The electronic permittivity, density and volume per atom of crystals of three elements

Using VASP 6.6.1 and PBEsol, I worked out the electronic permittivity, density and volume per atom of 6 crystals of three elements. The results are gathered in the table. The mean atomic mass in the table follows from the formula alone, not from any calculation.

\begin{tabular}{lrrrrr}
\hline
crystal & structure & electronic relative permittivity & mean atomic mass (u) & density (g/cm³) & volume per atom (Å³) \\
\hline
Mg3PH3 & Pm-3m & 5.9 & 15.27 & 1.6 & 15.675 \\
Na2ZnS2 & Ibam & 4.4 & 35.10 & 2.8 & 20.614 \\
ScGaN2 & P-4m2 & 6.6 & 35.67 & 4.6 & 12.806 \\
GaAlP2 & Pmc2\_1 & 9.4 & 39.66 & 3.2 & 20.294 \\
ScAgO2 & I4\_1/amd & 6.7 & 46.21 & 6.2 & 12.281 \\
K2PtCl6 & P4/mnc & 3.5 & 54.00 & 3.5 & 25.498 \\
\hline
\end{tabular}

If I sort the table by volume per atom, K2PtCl6 comes out on top at 25.498 Å³ and ScAgO2 at the bottom at 12.281 Å³. I see a general tendency for the volume per atom to be smaller when the electronic permittivity is higher. It is a tendency, not a law. The tendency does not hold for GaAlP2 compared with ScGaN2. Although the electronic permittivity of GaAlP2 is higher (9.4 against 6.6), its volume per atom, 20.294 Å³, is larger than the 12.806 Å³ of ScGaN2.